# Ionisation energy and electron affinity calculated for films with (11-20) faces that contain carbon

We calculated the ionisation energy and electron affinity of 12 films with (11-20) faces that contain carbon with LDA, using GPAW, and collect the results in the table below. Prior to these calculations, the crystal structures were relaxed with PBEsol.

| crystal | crystal structure | film | ionisation energy (eV) | electron affinity (eV) |
|---|---|---|---|---|
| CsKPtC2(11-20) | – | 10 Å, Cs at the surface | 2.248 | 1.371 |
| K2PtC2(11-20) | – | 10 Å, K at the surface | 2.616 | 2.029 |
| TiSiC2(11-20) | P3m1 | 8.1 Å | 4.590 | 3.671 |
| SiGePbC(11-20) | R3m | 3.8 Å | 4.927 | 4.136 |
| B2CS(11-20) | R3m | 8.7 Å | 4.752 | 4.184 |
| VInC2(11-20) | R3m | 8.5 Å | 4.417 | 4.283 |
| NbSiC2(11-20) | R3m | 6.4 Å | 4.418 | 4.386 |
| Al2TeC(11-20) | R3m | 5.4 Å | 4.580 | 4.431 |
| Si2GeC(11-20) | P3m1 | 6.8 Å | 4.653 | 4.565 |
| In2CS(11-20) | R3m | 7.6 Å | 5.141 | 4.599 |
| Si6SnC(11-20) | R3m | 3.7 Å | 4.806 | 4.626 |
| Si3SnC4(11-20) | P3m1 | 8.0 Å | 5.079 | 4.860 |

Of all entries, the ionisation energy is highest for In2CS(11-20), at 5.141 eV, and lowest for CsKPtC2(11-20), at 2.248 eV. In general, the electron affinity increases with the ionisation energy, so that a higher ionisation energy mostly goes along with a larger electron affinity. This trend is not without exceptions. SiGePbC(11-20) has a higher ionisation energy than Al2TeC(11-20) (4.927 eV against 4.580 eV), yet its electron affinity is smaller (4.136 eV against 4.431 eV). TiSiC2(11-20) and VInC2(11-20) provide another counterexample, since TiSiC2(11-20) combines the higher ionisation energy of the two (4.590 eV vs. 4.417 eV) with an electron affinity that is smaller than that of VInC2(11-20) (3.671 eV vs. 4.283 eV).